The table below lists degree of spin polarisation near the Fermi level, net spin moment per atom and density of states near the Fermi level for 15 crystals that contain cobalt, calculated with LDA in Quantum ESPRESSO. Structural relaxation was done separately, with PBE, before these runs.

```
crystal     structure  degree of spin polarisation (%)  net moment per atom (μB)  DOS within 0.2 eV of the Fermi level (states/eV per atom)
Co2RhIr          R-3m                            17.18                     0.972                                                       1.49
FeCo             R-3m                            64.05                     2.079                                                       1.18
Co5Ir            Amm2                            25.81                     1.380                                                       1.10
CoPt             C2/m                            64.59                     1.136                                                       1.01
Al2Co2Pt       I4/mmm                            65.27                     0.495                                                       0.97
Co2Pd          I4/mmm                            62.97                     1.262                                                       0.93
Co2Pd           P-3m1                            61.07                     1.263                                                       0.90
MnCoB2           Amm2                            11.66                     0.333                                                       0.86
Fe2CoAu          Pmmm                            55.87                     1.740                                                       0.83
Fe3Co3AsP2         Pm                            74.86                     0.693                                                       0.79
HfCoNiSi2       I-4m2                             1.11                     0.021                                                       0.79
CoCuC2           Amm2                            30.43                     0.182                                                       0.75
FeCoB2         Pmn2_1                            66.69                     0.274                                                       0.64
Ba2CoMoO6       Fm-3m                            99.89                     0.300                                                       0.46
Na2CoNiO4       P-3m1                            81.48                     0.127                                                       0.38
```

Density of states near the Fermi level and net spin moment per atom tend to rise together: where density of states near the Fermi level is higher, net spin moment per atom is usually larger. Compare Co2RhIr and Fe2CoAu: Co2RhIr has the higher density of states near the Fermi level (1.49 states/eV per atom, 0.83 states/eV per atom), yet its net spin moment per atom of 0.972 μB is smaller than that of Fe2CoAu, 1.740 μB. HfCoNiSi2 and Ba2CoMoO6 also break the tendency. HfCoNiSi2 has the higher density of states near the Fermi level of the two, 0.79 states/eV per atom against 0.46 states/eV per atom, but its net spin moment per atom of 0.021 μB is smaller than the 0.300 μB of Ba2CoMoO6.